Using VASP 6.6.1, we computed the mean nearest-neighbour distance, formation energy and density of 12 crystals that contain tungsten at the PBE+D3(BJ) level. The results are listed in the table. The mean atomic mass is determined by the composition and is therefore not an outcome of the calculations.

| crystal | mean nearest-neighbour distance (Å) | mean atomic mass (u) | formation energy (eV/atom) | density (g/cm³) |
|---|---|---|---|---|
| Ta2WS6 (Cm) | 2.43 | 82.01 | -1.0855 | 7.51 |
| TaW2MoS8 (P1) | 2.41 | 75.09 | -1.0189 | 7.14 |
| NbWSeS3 (P3m1) | 2.46 | 75.32 | -0.9545 | 6.73 |
| ZrWSe4 (P-6m2) | 2.61 | 98.49 | -0.8010 | 7.44 |
| ZrWTeSe3 (P3m1) | 2.65 | 106.60 | -0.6759 | 7.82 |
| NbW2MoSe8 (P-6m2) | 2.55 | 99.03 | -0.6512 | 8.17 |
| TiWMo2Te2Se6 (Cm) | 2.56 | 96.05 | -0.5686 | 7.57 |
| VW3Te4S4 (P3m1) | 2.51 | 103.43 | -0.5015 | 8.47 |
| TaW3Te2Se6 (Pm) | 2.58 | 121.79 | -0.4805 | 9.49 |
| WTeS (P3m1) | 2.55 | 114.50 | -0.4377 | 9.26 |
| TaWTe4 (Cm) | 2.73 | 145.86 | -0.1883 | 9.76 |
| ReWTe2Se2 (P3m1) | 2.59 | 130.53 | -0.1044 | 10.01 |

Of all entries, the density is highest for ReWTe2Se2, at 10.01 g/cm³, and lowest for NbWSeS3, at 6.73 g/cm³. For the majority of entries, a crystal whose density is higher than that of another also has a higher mean atomic mass. Comparing Ta2WS6 and ZrWSe4 shows a deviation from this behaviour, since Ta2WS6 combines a higher density (7.51 g/cm³ against 7.44 g/cm³) with a mean atomic mass that is lower (82.01 u against 98.49 u). Not every crystal treated here is necessarily one that can be made, since calculations of this kind do not show this, and some exist only on paper.